# Defect formation energy and maximum shift of a host atom across barium interstitials

For 9 barium interstitials the defect formation energy and maximum shift of a host atom were computed with PET-OMat-S, using UPET 0.3.1, and the results are listed below.

| crystal | crystal structure | defect | defect formation energy (eV) | max. shift of a host atom (Å) |
|---|---|---|---|---|
| Ba2CuSeO2 | P4/mmm | Ba interstitial, cell of 25 atoms | 1.33 | 2.812 |
| Ba3MgTaNbO9 | P3m1 | Ba interstitial, cell of 31 atoms | 7.93 | 1.568 |
| Ba3SrSi8 | R32 | Ba interstitial, cell of 25 atoms | 3.23 | 1.473 |
| BaAl9Fe2 | P6/mmm | Ba interstitial, cell of 25 atoms | 5.04 | 1.307 |
| BaBr2 | Pnma | Ba interstitial, cell of 25 atoms | 9.55 | 1.255 |
| BaSi2 | CdI2 type | Ba interstitial, cell of 55 atoms | 4.92 | 0.902 |
| BaZrO3 | cubic perovskite | Ba interstitial, cell of 41 atoms | 9.31 | 0.647 |
| BaS | rock salt | Ba interstitial, cell of 33 atoms | 3.17 | 0.535 |
| BaSrIn4As4 | P-3m1 | Ba interstitial, cell of 31 atoms | −0.15 | 0.390 |

Looking at the defect formation energy, the range runs from −0.15 eV for the Ba interstitial in BaSrIn4As4 up to 9.55 eV for the Ba interstitial in BaBr2. Comparing the maximum shift of a host atom with the defect formation energy across the table, no obvious trend shows up.

Atoms are exchanged with the pure elements in these defect energies, and all defects are neutral.